The following table contains calculated values of density and density of states near the Fermi level for 6 crystals of two elements. The calculations were carried out in ABINIT with revPBE. The column of mean atomic mass was not produced by the calculations. It is simply worked out from the formula.

| crystal | structure | density (g/cm³) | mean atomic mass (u) | DOS within 0.2 eV of the Fermi level (states/eV per atom) |
|---|---|---|---|---|
| MoSi2 | I4/mmm | 6.2 | 50.71 | 0.087 |
| CaSi2 | R-3m | 2.4 | 32.08 | 0.167 |
| MgPd | CsCl type | 6.5 | 65.36 | 0.423 |
| CaSi2 | P6/mmm | 2.5 | 32.08 | 0.539 |
| TaMo | CsCl type | 13.5 | 138.45 | 0.656 |
| TaV2 | cubic Laves | 10.2 | 94.28 | 1.380 |

The density of states near the Fermi level ranges from 0.087 states/eV per atom for MoSi2 to 1.380 states/eV per atom for TaV2. When the crystals are compared in pairs, the one with the higher density of states near the Fermi level usually also has the higher density. Not all crystals follow the trend, as CaSi2 (R-3m) and MoSi2 show. The density of states near the Fermi level is higher for CaSi2 (R-3m) (0.167 states/eV per atom versus 0.087 states/eV per atom), but the density of CaSi2 (R-3m), 2.4 g/cm³, is lower than that of MoSi2, 6.2 g/cm³. For the 3 crystals that contain silicon, the density of states near the Fermi level averages 0.264 states/eV per atom. The remaining crystals average 0.820 states/eV per atom.

It should be kept in mind that slightly too large volumes, and hence slightly too low densities, are usually obtained with revPBE.